# Calculated density and lattice parameter a for crystals of space group I4/mmm that contain oxygen

The table lists density and lattice parameter a for 12 crystals of space group I4/mmm that contain oxygen, calculated with CHGNet 0.3.0 in the chgnet package. Mean atomic masses are obtained from the formulas, not from the calculations.

```
crystal        mean atomic mass (u)  density (g/cm³)  a (Å)
Sr2VO4                        41.45             5.03   3.89
Dy2TeO2                       96.92             8.38   3.92
Sr2TiO4                       41.01             4.87   3.93
Sr3Ru2O7                      48.08             5.89   3.97
Ba2Ti2Co2As4O                 73.09             6.00   4.04
La2MgO4                       52.30             5.81   4.09
Sr2HfO4                       59.68             6.38   4.12
Sr2ZrO4                       47.21             4.89   4.18
Ba2ZrO4                       61.41             5.80   4.25
Nb2O5                         37.97             3.22   5.36
SrCaCu2O4                     39.85             5.16   5.54
BaSrCa2Ti4O12                 34.43             4.68   5.57
```

- In general, where the density is higher, the mean atomic mass is higher too.
- The tendency does not hold for Sr3Ru2O7 compared with Ba2ZrO4. Although the density of Sr3Ru2O7 is higher (5.89 g/cm³ against 5.80 g/cm³), its mean atomic mass, 48.08 u, is lower than the 61.41 u of Ba2ZrO4.
- Sr3Ru2O7 and Ba2Ti2Co2As4O have nearly the same density (5.89 g/cm³ and 6.00 g/cm³) but clearly different mean atomic masses (48.08 u and 73.09 u).

It cannot be concluded from these calculations that all of these crystals can be made. Some exist only on paper.